## Results for sheets that contain gallium: mean nearest-neighbour distance, layer spacing and effective electron mass

This table lists the mean nearest-neighbour distance, layer spacing and effective electron mass of 9 sheets that contain gallium. All values were calculated with PBE+D3(BJ) in GPAW.

| crystal | form | mean nearest-neighbour distance (Å) | layer spacing (Å) | electron mass (mₑ) |
|---|---|---|---|---|
| AlGaIn2Te2Se2 | 2 layers | 2.58 | 8.40 | 0.18 |
| GaInTeSe | 3 layers | 2.64 | 8.37 | 0.15 |
| GaInSe2 | 4 layers | 2.57 | 8.15 | 0.14 |
| Ga2TeSe | 3 layers | 2.52 | 8.14 | 0.14 |
| Ga2In2Se3S | 2 layers | 2.48 | 8.12 | 0.15 |
| GaInSeS | 4 layers | 2.51 | 8.05 | 0.17 |
| GaInS2 | 3 layers | 2.45 | 7.93 | 0.20 |
| Ga2Te2ICl | 3 layers | 2.48 | 7.74 | 0.31 |
| GaS | 4 layers | 2.36 | 7.69 | 0.50 |

In most cases a larger layer spacing goes with a larger mean nearest-neighbour distance. AlGaIn2Te2Se2 and GaInTeSe break the pattern. AlGaIn2Te2Se2 has the larger layer spacing, at 8.40 Å against 8.37 Å. Its mean nearest-neighbour distance, 2.58 Å, is smaller than the 2.64 Å of GaInTeSe. GaInTeSe has the largest mean nearest-neighbour distance in the table, at 2.64 Å. GaS has the smallest mean nearest-neighbour distance, at 2.36 Å.